**Calculated volume per atom, minimum direct gap, effective electron mass and effective hole mass of crystals that contain copper**

This table contains volume per atom, minimum direct gap, effective electron mass and effective hole mass of 7 crystals that contain copper. The values come from r2SCAN+D3(BJ) calculations run in VASP 6.6.1.

```
crystal           volume per atom (Å³)  minimum direct gap (eV)  electron mass (mₑ)  hole mass (mₑ)
CuI (P4/nmm)                    26.008                    2.072                 0.2            0.59
CuI (P3m1)                      26.088                    2.144                 0.2            0.72
BaCuSF (P4/nmm)                 18.625                    1.869                 0.5            1.04
CuBiTeCl2 (Cmcm)                25.195                    1.413                 0.4            1.12
CuH4C5SN3 (P2_1)                11.147                    1.470                 5.7            1.62
Cu2SO4 (P2/c)                   12.487                    1.224                 0.7            1.77
NbCuSe2O7 (Cmcm)                13.149                    0.295                 1.2            2.48
```

The largest volume per atom in the table belongs to CuI (P3m1) (26.088 Å³), the smallest to CuH4C5SN3 (11.147 Å³). Effective electron mass and volume per atom tend to move in opposite directions here. Crystals with a larger effective electron mass mostly show a smaller volume per atom. The tendency does not hold for NbCuSe2O7 compared with Cu2SO4. With effective electron mass values of 1.2 mₑ and 0.7 mₑ, their volumes per atom are 13.149 Å³ and 12.487 Å³, so the volume per atom of NbCuSe2O7 is larger. Of the crystals listed, 3 contain sulfur. Their mean volume per atom is 14.086 Å³, against 22.610 Å³ for the others.